### Table of effective hole mass and band gap for crystals of three elements

The table covers 6 crystals of three elements. Their effective hole mass and band gap were not measured but calculated, using optB86b-vdW as implemented in VASP 6.6.1. All crystal structures came from an earlier relaxation with r2SCAN+D3(BJ). No calculation was needed for the mean atomic mass, which followed from the formula.

| crystal | hole mass (mₑ) | band gap (eV) | mean atomic mass (u) |
|---|---|---|---|
| C8NCl4 (P-1) | 5.4 | 1.1 | 19.38 |
| H4C8N (P-1) | 3.1 | 1.4 | 8.78 |
| WMo3S8 (Pmm2) | 0.7 | 0.9 | 60.68 |
| InSbS (C2/m) | 0.6 | 0.8 | 89.55 |
| HgPbTe2 (R3m) | 0.4 | 0.4 | 165.75 |
| ZnSiSe3 (R-3) | 0.4 | 0.7 | 66.08 |

In most pairs of crystals, the one with the larger band gap had the lower mean atomic mass. InSbS and ZnSiSe3 did not fit this. The band gap of InSbS was larger (0.8 eV against 0.7 eV), but its mean atomic mass, 89.55 u, was higher than the 66.08 u of ZnSiSe3. At the two ends of the range of band gap stood H4C8N with 1.4 eV and HgPbTe2 with 0.4 eV.